## Crystals with the Heusler structure and their calculated lattice parameter a, density and formation energy

Calculations with SCAN in GPAW 26.7.0 have given us the lattice parameter a, density and formation energy of 12 crystals with the Heusler structure, which are set out in the table below. No calculation stands behind the mean atomic mass, which we obtained from the formula of each crystal.

| crystal | mean atomic mass (u) | a (Å) | density (g/cm³) | formation energy (eV/atom) |
|---|---|---|---|---|
| Al2PtIr | 110 | 6.01 | 13.52 | −1.0994 |
| TaAlRu2 | 103 | 6.12 | 11.86 | −0.9317 |
| ZrAlCu2 | 61 | 6.18 | 6.89 | −0.4630 |
| TaPtRu2 | 145 | 6.20 | 16.14 | −0.1181 |
| TiTaRu2 | 108 | 6.20 | 11.98 | −0.6818 |
| ZrCu2Au | 104 | 6.22 | 11.48 | −0.3834 |
| ZrCu2Ag | 82 | 6.25 | 8.87 | −0.1161 |
| ZrCu2Hg | 105 | 6.31 | 11.06 | −0.2192 |
| ZrCdCu2 | 83 | 6.32 | 8.69 | −0.2268 |
| LiAg2Ge | 74 | 6.32 | 7.75 | −0.1723 |
| ZnAg2Ge | 88 | 6.44 | 8.79 | 0.1885 |
| CdAg2Ge | 100 | 6.64 | 9.08 | 0.1484 |

There is a general tendency for the formation energy to be higher where the lattice parameter a is larger, even if not every crystal follows it. This tendency does not hold everywhere. ZrCdCu2 has a larger lattice parameter a than TaPtRu2 (6.32 Å against 6.20 Å), yet its formation energy of −0.2268 eV/atom is lower than the −0.1181 eV/atom of TaPtRu2. With a lattice parameter a of 6.32 Å against 6.25 Å for ZrCu2Ag, LiAg2Ge too has the larger lattice parameter a of its pair, and yet its formation energy, at −0.1723 eV/atom, is lower than the −0.1161 eV/atom found for ZrCu2Ag. If we group together the 3 crystals that contain germanium, their mean lattice parameter a comes to 6.47 Å, while the other crystals average 6.20 Å.